The band gap on the k-point mesh and volume per atom below were calculated for 9 crystals that contain zinc with PBE+U, using VASP. A gap below 0.1 eV counts as zero.

```
crystal               gap on the k-point mesh (eV)  volume per atom (Å³)
Zn3FeSi2O8 (P2_1/c)                            2.3                  11.1
ZnFe5O8 (Cm)                                   1.1                  11.1
Nb2Zn2Cr2O9 (P1)                               0.5                  11.9
Na2Zn2Co4O7 (P4_2nm)                           0.8                  12.9
K2Zn4Co2O7 (Pnnm)                              0.8                  13.7
ZnFeF5 (P-1)                                   3.4                  13.8
EuTb2Zn11 (Immm)                               0.0                  18.6
EuZn4Cu (Cmmm)                                 0.0                  18.8
Eu2TmZn4Ge4 (Immm)                             0.0                  20.5
```

The 3 crystals that contain europium have a mean volume per atom of 19.3 Å³. The others average 12.4 Å³. The volume per atom is mostly smaller where the band gap on the k-point mesh is larger. Compare ZnFeF5 with Nb2Zn2Cr2O9. With 3.4 eV, ZnFeF5 has the larger band gap on the k-point mesh (against 0.5 eV), yet its volume per atom of 13.8 Å³ is larger than the 11.9 Å³ of Nb2Zn2Cr2O9.

Calculations of this kind leave open whether all these crystals can be made. Some of them exist only on paper.